### Crystals of space group P3m1: computed volume per atom, elastic constant C33, elastic constant C44 and elastic constant C13

This table holds 9 crystals of space group P3m1. Its columns give the volume per atom, elastic constant C33, elastic constant C44 and elastic constant C13. All values came from PET-OMAD-S calculations in UPET 0.3.1.

| crystal | volume per atom (Å³) | C33 (GPa) | C44 (GPa) | C13 (GPa) |
|---|---|---|---|---|
| YSc2In3N6 | 12.4 | 327.37 | 85 | 94.45 |
| TaWPC | 15.8 | 272.70 | 26 | 131.63 |
| CuAsS2 | 17.7 | 151.44 | 23 | 67.48 |
| Be3CdSe2S2 | 18.0 | 171.76 | 32 | 39.67 |
| CuAuPdSn2 | 18.6 | 169.02 | 14 | 75.21 |
| Mg3Pb3SeS5 | 21.9 | 111.57 | 46 | 43.66 |
| AlGa2SbAs2 | 24.7 | 118.82 | 29 | 29.16 |
| MgCd2SeS2 | 25.1 | 87.52 | 14 | 38.81 |
| AlGa2Sb2P | 25.8 | 114.95 | 26 | 30.99 |

Of all the crystals, AlGa2Sb2P reached the largest volume per atom: 25.8 Å³. YSc2In3N6 had the smallest volume per atom: 12.4 Å³. A higher elastic constant C33 generally went with a smaller volume per atom. This was a tendency, not a strict rule. Be3CdSe2S2 went against this. Its elastic constant C33 was higher than that of CuAsS2 (171.76 GPa against 151.44 GPa). Yet its volume per atom was larger: 18.0 Å³ against 17.7 Å³.